The following table holds calculated effective hole mass, mean nearest-neighbour distance and effective electron mass for 7 crystals of space group Cmmm. The calculations used PBEsol and were run in Quantum ESPRESSO 7.5.

```json
[
  {"crystal": "VGaO4", "hole mass (mₑ)": 1.79, "mean nearest-neighbour distance (Å)": 1.8712, "electron mass (mₑ)": 0.7},
  {"crystal": "HfSiO4", "hole mass (mₑ)": 1.63, "mean nearest-neighbour distance (Å)": 1.8485, "electron mass (mₑ)": 0.5},
  {"crystal": "Ca2Cl2O", "hole mass (mₑ)": 1.34, "mean nearest-neighbour distance (Å)": 2.5364, "electron mass (mₑ)": 0.9},
  {"crystal": "Mg5ZnO6", "hole mass (mₑ)": 0.82, "mean nearest-neighbour distance (Å)": 2.1036, "electron mass (mₑ)": 0.3},
  {"crystal": "YTlBr4", "hole mass (mₑ)": 0.59, "mean nearest-neighbour distance (Å)": 2.8318, "electron mass (mₑ)": 0.8},
  {"crystal": "ZrTi2Pb3O9", "hole mass (mₑ)": 0.46, "mean nearest-neighbour distance (Å)": 2.0880, "electron mass (mₑ)": 0.7},
  {"crystal": "Cs2Pb2BrCl5", "hole mass (mₑ)": 0.20, "mean nearest-neighbour distance (Å)": 2.9874, "electron mass (mₑ)": 0.3}
]
```

As a tendency, the mean nearest-neighbour distance is smaller in those crystals whose effective hole mass is larger. Compare Ca2Cl2O and ZrTi2Pb3O9: the first has the larger effective hole mass, 1.34 mₑ against 0.46 mₑ, but its mean nearest-neighbour distance is larger, 2.5364 Å against 2.0880 Å.